Films that contain niobium: work function and density of states near the Fermi level from calculation

For 7 films that contain niobium, the work function and density of states near the Fermi level were computed with PBEsol in VASP 6.6.1, and the results appear in the table.

```
crystal          crystal structure    film  work function (eV)  DOS within 0.2 eV of the Fermi level (states/eV per atom)
NbO(110)                     Pm-3m   4.0 Å               3.171                                                      0.822
TaNb2C3(10-10)               P-3m1   5.4 Å               4.071                                                      0.359
Ta2NbC3(001)                  Cmcm   4.4 Å               3.411                                                      0.354
NbCd3(111)              Cu3Au type   9.8 Å               4.171                                                      0.945
NbCo3(111)              Cu3Au type   6.2 Å               4.988                                                      1.789
Ti2NbAl3(10-10)              P-3m1  11.7 Å               4.123                                                      0.842
TaNb(010)                     Cmmm  11.6 Å               4.734                                                      1.373
```

Among these crystals, NbCo3(111) had the largest work function, at 4.988 eV, and NbO(110) the smallest, at 3.171 eV. Crystals with a larger work function mostly had a higher density of states near the Fermi level as well. Not every pair followed this tendency. TaNb2C3(10-10) had the larger work function (4.071 eV against 3.171 eV for NbO(110)), yet its density of states near the Fermi level was lower: 0.359 states/eV per atom against 0.822 states/eV per atom.